Crystals that contain manganese: band gap and net spin moment per atom

Each of the 9 crystals that contain manganese in the table was calculated with r2SCAN in GPAW, and the columns give the band gap and net spin moment per atom that came out. The crystal structures were relaxed beforehand with rev-vdW-DF2, a different method from the one used for these values.

```
crystal            band gap (eV)  net moment per atom (μB)
MnCl2 (C2/m)                3.00                       0.0
MnGeBi2Te5 (P3m1)           0.68                       0.6
TiMnIr2Br12 (C2)            0.66                       0.3
Mn2TeSeS2 (Pm)              0.00                       1.0
MnCrP2S6 (C2)               0.00                       0.7
MnCl3 (R-3)                 0.00                       1.0
MnTe2 (Pa-3)                0.00                       1.1
Mn2AsPS6 (Cm)               0.00                       0.8
MnFeSe2 (P-4m2)             0.00                       1.0
```

Sorted from the largest net spin moment per atom to the smallest net spin moment per atom, the list starts with MnTe2 at 1.1 μB and ends with MnCl2 at 0.0 μB. A smaller net spin moment per atom is usually found in the crystals with a larger band gap, although not in every case. The tendency does not hold for MnGeBi2Te5 and TiMnIr2Br12. The band gap of MnGeBi2Te5 is larger, 0.68 eV compared with 0.66 eV, but its net spin moment per atom, 0.6 μB, is larger than that of TiMnIr2Br12, 0.3 μB.